The table below gives the change in volume per atom and distance to the site's neighbours of 13 point defects in crystals that contain barium, calculated with PET-OMat-S in UPET 0.3.1.

```
crystal     crystal structure                                        defect  change in volume (%)  mean distance to neighbours (Å)
BaNa2BrN               P4/mmm                                        25% Cd                  1.43                           2.1218
Ba2ZnN2                  Immm  10% C, −1% biaxial strain in the (100) plane                  0.26                           1.8569
BaSi2                  P6/mmm                    As-doped, cell of 36 atoms                  0.95                           2.5934
BaIn2O4                P2_1/m                    Si-doped, cell of 28 atoms                 -2.56                           1.8925
BaCoO3               P6_3/mmc                                        25% Sr                 -2.42                           2.9130
BaLaAuSi3                Amm2                    Bi-doped, cell of 24 atoms                  3.67                           2.8245
Ba2MgReO6               Fm-3m                                       16.7% N                  1.48                           2.0796
BaTiH2Se2                Pmm2                     P-doped, cell of 24 atoms                 -1.20                           2.7121
BaSrTi2O6                Amm2                                       4.17% P                  5.83                           2.4122
Ba2ZrSnO6              P4/mmm                                       16.7% N                  1.88                           2.1302
Ba4MgZnAs4               I222                                      12.5% Cs                  1.81                           3.6039
BaClF                  P4/nmm                    Te-doped, cell of 24 atoms                  3.69                           3.4771
Ba4Bi3                  I-43d                    Sb-doped, cell of 28 atoms                 -0.41                           3.6749
```

Of all the crystals listed, Sb-doped Ba4Bi3 has the largest distance to the site's neighbours (3.6749 Å) and Ba2ZnN2 with 10% C the smallest (1.8569 Å). Knowing the distance to the site's neighbours of a crystal here tells you little about its change in volume per atom.